The table below lists the elastic constant C44 and Debye temperature of 17 crystals that contain indium. All values were calculated with PET-OMat-S in UPET 0.3.1.

| crystal | C44 (GPa) | elastic Debye temperature (K) |
|---|---|---|
| InB2N3 (P3m1) | 103.6 | 673 |
| YScIn2N4 (P4mm) | 116.9 | 546 |
| YIn3C3 (P6_3/mmc) | 62.7 | 413 |
| Al2InAs3 (P3m1) | 29.6 | 315 |
| In3P2N (P3m1) | 28.6 | 293 |
| In2NiS4 (spinel) | 15.2 | 241 |
| LiIn2Ir (Heusler) | 64.8 | 240 |
| LiIn2H6 (P321) | 21.6 | 230 |
| LiIn2Pt (Heusler) | 52.9 | 221 |
| AlInCu2Te4 (I-4) | 27.2 | 206 |
| In4AuPd (P4/mmm) | 28.3 | 194 |
| Nb15In (Pm-3m) | 9.9 | 192 |
| InCuTe2 (R-3m) | 29.1 | 185 |
| In2AuPd2 (P3m1) | 14.8 | 177 |
| Zn3In2 (R-3m) | 12.4 | 169 |
| InAuPdSb (P3m1) | 28.4 | 157 |
| GaIn2Bi3 (I-4m2) | 20.6 | 147 |

The elastic constant C44 spans from 9.9 GPa for Nb15In to 116.9 GPa for YScIn2N4. As a rule, where the elastic constant C44 is higher, the Debye temperature is higher too. The tendency does not hold for InCuTe2 compared with In2NiS4. With 29.1 GPa its elastic constant C44 is higher than the 15.2 GPa of In2NiS4, while its Debye temperature of 185 K is lower than 241 K. Splitting the table into the 3 crystals that contain nitrogen and the rest gives mean elastic constant C44 values of 83.0 GPa and 29.8 GPa.